Films with (0001) faces: calculated minimum direct gap, surface energy, mean nearest-neighbour distance and ionisation energy

Using VASP with r2SCAN, we calculated the minimum direct gap, surface energy, mean nearest-neighbour distance and ionisation energy of 10 films with (0001) faces, and the results are collected in the table.

```
crystal        crystal structure    film  minimum direct gap (eV)  surface energy (J/m²)  mean nearest-neighbour distance (Å)  ionisation energy (eV)
BeF2(0001)                P3_121   5.2 Å                      8.3                   0.95                                 1.47                   10.07
SiO2(0001)                P3_221   7.3 Å                      4.4                   2.59                                 1.58                    8.77
Si3N4(0001)               P6_3/m   7.3 Å                      2.4                   3.05                                 1.67                    5.95
Ge3N4(0001)               P6_3/m   4.6 Å                      0.7                   2.37                                 1.78                    6.32
Ga2O3(0001)                 R-3c   6.7 Å                      3.8                   1.19                                 1.87                    7.26
ScInO3(0001)                 R-3  19.1 Å                      3.5                   1.37                                 2.07                    6.38
Sr3CrN3(0001)             P6_3/m  10.4 Å                      0.4                   0.73                                 2.11                    2.44
Y2O3(0001)                 P-3m1  17.4 Å                      4.8                   0.90                                 2.27                    6.57
La2O3(0001)                P-3m1   6.0 Å                      4.5                   0.80                                 2.42                    5.79
Na3Sb(0001)             P6_3/mmc  19.1 Å                      1.0                   0.30                                 3.10                    2.87
```

At 8.3 eV, the minimum direct gap of BeF2(0001) is the largest listed. Sr3CrN3(0001) sits at the other end with 0.4 eV. Sorting by minimum direct gap shows a tendency: the larger the minimum direct gap, the higher the ionisation energy, with some departures. Consider La2O3(0001) and ScInO3(0001). Although the minimum direct gap of La2O3(0001) is larger (4.5 eV against 3.5 eV), its ionisation energy is lower: 5.79 eV against 6.38 eV.